### Values of linear thermal expansion coefficient at 300 K, density and bulk modulus in crystals of space group P6_3/mmc

What follows is a table of linear thermal expansion coefficient at 300 K, density and bulk modulus for 8 crystals of space group P6_3/mmc, computed with PET-OMAD-S in UPET.

| crystal | linear thermal expansion at 300 K (×10⁻⁶/K) | density (g/cm³) | bulk modulus (GPa) |
|---|---|---|---|
| ZrOs2 | 6.08 | 15.869 | 263.07 |
| GaInO3 | 6.18 | 6.668 | 178.70 |
| ZrBeSi | 6.18 | 4.989 | 132.04 |
| Li3N | 24.45 | 1.717 | 70.32 |
| NaNbSe2 | 13.09 | 5.687 | 65.29 |
| SrLiP | 13.55 | 3.229 | 44.68 |
| BaLiSb | 19.27 | 4.788 | 30.83 |
| Na3As | 24.27 | 2.402 | 22.52 |

The linear thermal expansion coefficient at 300 K is largest for Li3N (24.45 ×10⁻⁶/K) and smallest for ZrOs2 (6.08 ×10⁻⁶/K). As a rough guide, the crystals whose linear thermal expansion coefficient at 300 K is larger are mostly the ones whose density is lower. An example that does not fit is NaNbSe2, whose linear thermal expansion coefficient at 300 K of 13.09 ×10⁻⁶/K is larger than the 6.18 ×10⁻⁶/K of ZrBeSi, while its density, at 5.687 g/cm³, is higher than the 4.989 g/cm³ of ZrBeSi. Among the 3 crystals that contain lithium, the linear thermal expansion coefficient at 300 K averages 19.09 ×10⁻⁶/K, while the other crystals average 11.16 ×10⁻⁶/K. A similar linear thermal expansion coefficient at 300 K does not guarantee a similar density. ZrOs2 and ZrBeSi sit at 6.08 ×10⁻⁶/K and 6.18 ×10⁻⁶/K, yet their density values are 15.869 g/cm³ and 4.989 g/cm³.